**Mean nearest-neighbour distance and density of states near the Fermi level for crystals of space group C2/m: calculated values**

The table below gives the mean nearest-neighbour distance and density of states near the Fermi level of 15 crystals of space group C2/m, as calculated with revPBE in SIESTA. The mean atomic mass in the table was not calculated but follows from the formula of each crystal.

| crystal | mean atomic mass (u) | mean nearest-neighbour distance (Å) | DOS within 0.2 eV of the Fermi level (states/eV per atom) |
|---|---|---|---|
| Al3Ga | 37.7 | 2.85 | 0.406 |
| V2NiS4 | 41.3 | 2.36 | 0.838 |
| Zn5Te4Se | 91.6 | 2.77 | 0.315 |
| Hf4ZnSn | 149.7 | 2.97 | 0.457 |
| FeNi3 | 58.0 | 2.52 | 1.245 |
| FeNiMo4B4 | 54.2 | 2.09 | 0.489 |
| Co2NiS4 | 43.5 | 2.27 | 0.665 |
| Sr2HfMoN4 | 63.2 | 2.30 | 0.502 |
| Nb5C2N3 | 53.1 | 2.20 | 0.442 |
| Zr5C2N3 | 52.2 | 2.31 | 0.280 |
| Y2AlSi2Sn | 63.3 | 2.81 | 0.394 |
| Cd5Te4Se | 115.1 | 2.96 | 0.297 |
| Ti2NiS4 | 40.4 | 2.41 | 0.376 |
| FeNiW4B4 | 89.3 | 2.10 | 0.406 |
| Ti5C2N3 | 30.5 | 2.13 | 0.357 |

No clear relation between the density of states near the Fermi level and the mean nearest-neighbour distance can be seen in this table. The highest density of states near the Fermi level in the table is found for FeNi3 (1.245 states/eV per atom), and the lowest for Zr5C2N3 (0.280 states/eV per atom). Averaged over the 6 crystals that contain nickel, the density of states near the Fermi level comes to 0.670 states/eV per atom. The other crystals give a mean of 0.383 states/eV per atom.